The following table contains elastic constant C33, volume per atom and minimum optical phonon frequency for 16 crystals that contain aluminium. The values were calculated with the unnamed code at the PBEsol level.

| crystal | C33 (GPa) | volume per atom (Å³) | min. optical phonon at Γ (cm⁻¹) |
|---|---|---|---|
| TiAlC2 (P4/mmm) | 388 | 9.825 | 215.24 |
| AlNiCu (I4mm) | 211 | 11.698 | 205.81 |
| Sr2AlO4 (I4/mmm) | 217 | 12.643 | 123.46 |
| TiAlMoC (P-3m1) | 311 | 13.282 | 94.73 |
| Al2PtIr (P4/mmm) | 272 | 13.893 | 61.14 |
| Al2CuRh (P3m1) | 266 | 13.904 | 92.10 |
| Al2W5Mo (P-4m2) | 512 | 15.145 | 125.77 |
| TiAl2Pt (P3m1) | 263 | 15.506 | 92.41 |
| ThAl8Pd4 (I4/mmm) | 250 | 16.223 | 48.74 |
| Zr3Al3PdRh2 (P-62m) | 159 | 16.979 | 113.49 |
| ZnAlAsS (R3m) | 141 | 21.055 | 68.76 |
| Al5As2P3 (I-4m2) | 119 | 21.379 | 79.44 |
| Al3In2AsP4 (R3m) | 143 | 22.814 | 42.50 |
| AlGa2In2As5 (I-4m2) | 95 | 24.784 | 45.73 |
| Zn2AlAuTe4 (I-42m) | 72 | 28.672 | 34.93 |
| Ca2AlAgTe4 (I-42m) | 51 | 35.983 | 26.21 |

The elastic constant C33 is mostly lower where the volume per atom is larger. Against this trend, the elastic constant C33 of Al2W5Mo (512 GPa) is higher than that of AlNiCu (211 GPa), even though the volume per atom of Al2W5Mo (15.145 Å³) is larger than that of AlNiCu (11.698 Å³). For Al2CuRh relative to Sr2AlO4, too, the tendency is not observed. With 13.904 Å³ against 12.643 Å³, the volume per atom of Al2CuRh is larger, whereas its elastic constant C33 of 266 GPa is higher than the value of 217 GPa found for Sr2AlO4. Among the crystals listed, Al2W5Mo has the highest elastic constant C33, at 512 GPa, and Ca2AlAgTe4 the lowest, at 51 GPa. When the 3 crystals that contain titanium are taken separately, their mean elastic constant C33 is 321 GPa, against 193 GPa for all others.